# A table of minimum direct gap, electron affinity and ionisation energy for films with (100) faces

For 10 films with (100) faces, the minimum direct gap, electron affinity and ionisation energy given below were calculated with LDA in VASP. The crystal structures had been relaxed beforehand with r2SCAN.

```
crystal        crystal structure             film  minimum direct gap (eV)  electron affinity (eV)  ionisation energy (eV)
ZnSn2O3(100)                C2/m            8.9 Å                      2.1                    3.26                   5.161
GeSn(100)                   Pmna  8.6 Å, H-capped                      0.7                    4.06                   4.579
GeSiC2(100)                P-4m2  7.9 Å, H-capped                      2.2                    2.82                   4.873
AlInAs2(100)              Pmn2_1            6.2 Å                      0.7                    4.82                   5.486
ZrS2(100)                 Pca2_1            9.6 Å                      1.3                    3.41                   4.585
Al4GaSb5(100)               Imm2            8.7 Å                      0.7                    4.29                   5.006
SiO2(100)               I4_1/amd            5.3 Å                      4.3                    3.06                   7.105
Li2CN2(100)               I4/mmm            3.7 Å                      3.6                    1.60                   5.192
YClO(100)                 P4/nmm            7.7 Å                      4.6                    2.48                   6.932
InI(100)                    Cmcm            7.1 Å                      1.8                    3.80                   5.476
```

The minimum direct gap broadly decreases as the electron affinity increases across the table. Compared with GeSiC2(100), SiO2(100) has a larger electron affinity (3.06 eV against 2.82 eV) but a larger minimum direct gap (4.3 eV against 2.2 eV), contrary to the trend. Of the crystals listed, 3 contain oxygen. Their minimum direct gap averages 3.7 eV, that of the others 1.6 eV.